Results for films with (001) faces that contain palladium: work function, density of states near the Fermi level and net spin moment per atom

Below are work function, density of states near the Fermi level and net spin moment per atom for 8 films with (001) faces that contain palladium. These are calculated values, obtained with PBEsol in GPAW.

| crystal | crystal structure | film | work function (eV) | DOS within 0.2 eV of the Fermi level (states/eV per atom) | net moment per atom (μB) |
|---|---|---|---|---|---|
| Mn2AgPdAs2(001) | P-4m2 | 19.5 Å | 4.084 | 0.50 | 1.39 |
| Fe3NiPd(001) | – | 13 Å, Pd at the surface | 4.724 | 0.82 | 1.80 |
| Co3Pd2(001) | C2/m | 12.3 Å | 4.580 | 1.08 | 1.23 |
| Ni2Au5Pd3(001) | – | 12 Å, Ni at the surface | 5.257 | 1.13 | 0.15 |
| CoPd(001) | C2/m | 4.4 Å | 5.044 | 1.23 | 1.19 |
| Co4Ni2Pd3(001) | – | 12 Å, Ni at the surface | 4.600 | 1.39 | 1.06 |
| CoNi2Pd(001) | – | 9 Å, Co at the surface | 4.844 | 1.51 | 0.89 |
| Ni5Pd(001) | P2/m | 18.3 Å | 5.209 | 1.70 | 0.63 |

In most cases, the crystal with the larger work function has the smaller net spin moment per atom. Fe3NiPd(001) and Co3Pd2(001) go against this tendency. Fe3NiPd(001) has the larger work function of the two (4.724 eV against 4.580 eV). Yet its net spin moment per atom is larger: 1.80 μB against 1.23 μB. Mean work function: 4.927 eV for the 5 crystals that contain nickel, 4.569 eV for the rest.